## Survey of formation energy and band gap in crystals of space group C2/m that contain gallium

Calculations with PBEsol in VASP gave the formation energy and band gap of the 14 crystals of space group C2/m that contain gallium shown below. Unlike the other columns, the mean atomic mass requires no calculation, only the formula.

| crystal | formation energy (eV/atom) | band gap (eV) | mean atomic mass (u) |
|---|---|---|---|
| Al2Ga | 0.01 | 0.000 | 41 |
| CaScGa8 | −0.31 | 0.000 | 64 |
| SrAl2Ga2 | −0.33 | 0.000 | 56 |
| Ga4SiO8 | −2.14 | 2.594 | 33 |
| AlGa2Cu3S6 | −0.50 | 0.668 | 46 |
| Ga2Si2O7 | −2.41 | 3.651 | 28 |
| V6Al5Ga | −0.22 | 0.000 | 43 |
| Li3GaIn2O6 | −1.88 | 2.652 | 35 |
| Lu2AlGaO6 | −3.08 | 3.599 | 54 |
| BaAl2Ga2 | −0.35 | 0.000 | 66 |
| Zr6Al5Ga | −0.47 | 0.000 | 63 |
| CaAl2Ga2 | −0.29 | 0.000 | 47 |
| KScGa8 | −0.21 | 0.000 | 64 |
| Na2AlGaO4 | −2.27 | 3.769 | 26 |

Al2Ga shows the highest formation energy of the set, 0.01 eV/atom, and Lu2AlGaO6 the lowest, −3.08 eV/atom. Crystals with a larger band gap tend to have a lower formation energy. Compare Na2AlGaO4 and Lu2AlGaO6. The band gap is larger for Na2AlGaO4 (3.769 eV) than for Lu2AlGaO6 (3.599 eV), while the formation energy is higher for Na2AlGaO4 (−2.27 eV/atom) than for Lu2AlGaO6 (−3.08 eV/atom). Crystals that contain oxygen, 5 in number, show a mean formation energy of −2.36 eV/atom, while the others show −0.30 eV/atom.